### Results for crystals of space group P-6m2 that contain magnesium: volume per atom and formation energy

This table collects calculated values of volume per atom and formation energy for 8 crystals of space group P-6m2 that contain magnesium. The calculations used PBEsol as implemented in Quantum ESPRESSO 7.5.

| crystal | volume per atom (Å³) | formation energy (eV/atom) |
|---|---|---|
| BaYMg4 | 28.416 | -0.0390 |
| LaMgGa | 24.769 | -0.3724 |
| Mg2MoAs2F | 18.435 | -0.8811 |
| MgGa5 | 18.231 | 0.0016 |
| Mg2MoP2F | 16.793 | -1.0322 |
| Mg2MoBrN2 | 13.802 | -0.6000 |
| MgIn2SnO6 | 12.593 | -1.7399 |
| Mg2MoN2F | 11.319 | -1.2369 |

The formation energy is highest for MgGa5 (0.0016 eV/atom). It is lowest for MgIn2SnO6 (-1.7399 eV/atom). Crystals with a higher formation energy tend to have a larger volume per atom as well. Compare MgGa5 with LaMgGa. The formation energy is 0.0016 eV/atom for MgGa5 and -0.3724 eV/atom for LaMgGa. The volume per atom, however, is 18.231 Å³ for MgGa5 and 24.769 Å³ for LaMgGa, so it is smaller for MgGa5. The series Mg2MoN2F -1.2369 eV/atom, Mg2MoP2F -1.0322 eV/atom, Mg2MoAs2F -0.8811 eV/atom replaces one element by its heavier homologues. Each replacement raises the formation energy.